The following 8 crystals of three elements are listed with their effective hole mass, density, formation energy and effective electron mass, as calculated with PBEsol in the program VASP 6.6.1.

| crystal | structure | hole mass (mₑ) | density (g/cm³) | formation energy (eV/atom) | electron mass (mₑ) |
|---|---|---|---|---|---|
| SrAs2C | R-3m | 0.2 | 3.130 | 0.27 | 0.20 |
| Rb4ZnP2 | R-3m | 1.8 | 2.997 | −0.35 | 0.26 |
| SnCO4 | P321 | 0.5 | 3.713 | −0.81 | 0.28 |
| NaGaSe2 | I4/mcm | 0.6 | 4.647 | −0.83 | 0.32 |
| LiPbBr3 | cubic perovskite | 0.1 | 3.787 | −0.93 | 0.57 |
| CsPbCl3 | cubic perovskite | 0.2 | 4.192 | −1.54 | 0.25 |
| In2CdF4 | I4/mmm | 2.5 | 5.378 | −1.76 | 0.50 |
| BiVO4 | P4/nbm | 0.4 | 7.183 | −2.00 | 0.85 |

As a rule, a higher density goes with a lower formation energy, though the pattern is not strict. The trend does not hold everywhere. Compared with Rb4ZnP2, SrAs2C has a higher density (3.130 g/cm³ against 2.997 g/cm³), but its formation energy is higher (0.27 eV/atom against −0.35 eV/atom). The density ranges from 2.997 g/cm³ for Rb4ZnP2 to 7.183 g/cm³ for BiVO4.